For 12 crystals of four elements, band gap, minimum optical phonon frequency and elastic constant C13 were computed with the unnamed plane-wave code at the PBE level and are collected below.

| crystal | band gap (eV) | min. optical phonon at Γ (cm⁻¹) | C13 (GPa) |
|---|---|---|---|
| LuYAl2O6 (P-3m1) | 3.468 | 93 | 143.38 |
| Sc2Ni3Ru3C2 (P-4m2) | 0.000 | 64 | 137.09 |
| LaYAl2O6 (P-3m1) | 3.417 | 99 | 136.70 |
| Y2ScBN4 (I4/mmm) | 0.000 | -488 | 97.57 |
| LaAl2GaO6 (R3) | 3.747 | 120 | 89.52 |
| Ti2CdGeO6 (R3) | 1.366 | 109 | 73.91 |
| Ba2ZrPbO6 (P4/mmm) | 0.297 | 65 | 67.38 |
| Sc2InCuO4 (P-6m2) | 0.000 | 40 | 67.34 |
| La2FeBiO6 (R-3) | 0.157 | 82 | 47.89 |
| CaMgZr2P4 (P4/mmm) | 0.000 | 68 | 36.55 |
| Cd3Hg2Se2S3 (R3m) | 0.000 | 19 | 32.95 |
| Li2CdSiTe4 (I-4) | 1.664 | 40 | 21.73 |

In general, band gap and minimum optical phonon frequency rise together in this set. This does not hold for Li2CdSiTe4 and CaMgZr2P4: Li2CdSiTe4 has the larger band gap (1.664 eV against 0.000 eV), but its minimum optical phonon frequency is lower (40 cm⁻¹ against 68 cm⁻¹). Among the 3 crystals that contain scandium, the mean minimum optical phonon frequency is -128 cm⁻¹. For all others it is 77 cm⁻¹. With 120 cm⁻¹, the minimum optical phonon frequency of LaAl2GaO6 is the highest in the set. At the other end, Y2ScBN4 has -488 cm⁻¹. Negative entries in the phonon frequency table denote imaginary frequencies, indicating that the structure is not stable in this form.